## Table of computed mean nearest-neighbour distance and density for crystals of three elements

For 8 crystals of three elements, the mean nearest-neighbour distance and density given here were obtained from calculations with PW91, performed in SIESTA. PW91 usually gives volumes slightly larger than measured, and hence densities slightly too low.

| crystal | structure | mean nearest-neighbour distance (Å) | density (g/cm³) |
|---|---|---|---|
| LiAg2Ge | Heusler | 2.7948 | 7.295 |
| Al2AsP | P-4m2 | 2.4304 | 2.951 |
| AlGaO3 | Cm | 1.8478 | 4.652 |
| TiTa3Si4 | Fmmm | 2.5988 | 9.294 |
| K10N3Cl | P-6m2 | 2.8836 | 1.550 |
| Mg3ZnO4 | Pm | 1.9997 | 3.389 |
| LiSbSe2 | P2_1/m | 2.7018 | 4.762 |
| BaNa4N2 | I4_1/amd | 2.4673 | 2.723 |

The values of the density span the interval between 1.550 g/cm³, found for K10N3Cl, and 9.294 g/cm³, found for TiTa3Si4. In the present set, the mean nearest-neighbour distance offers no clear indication of the density.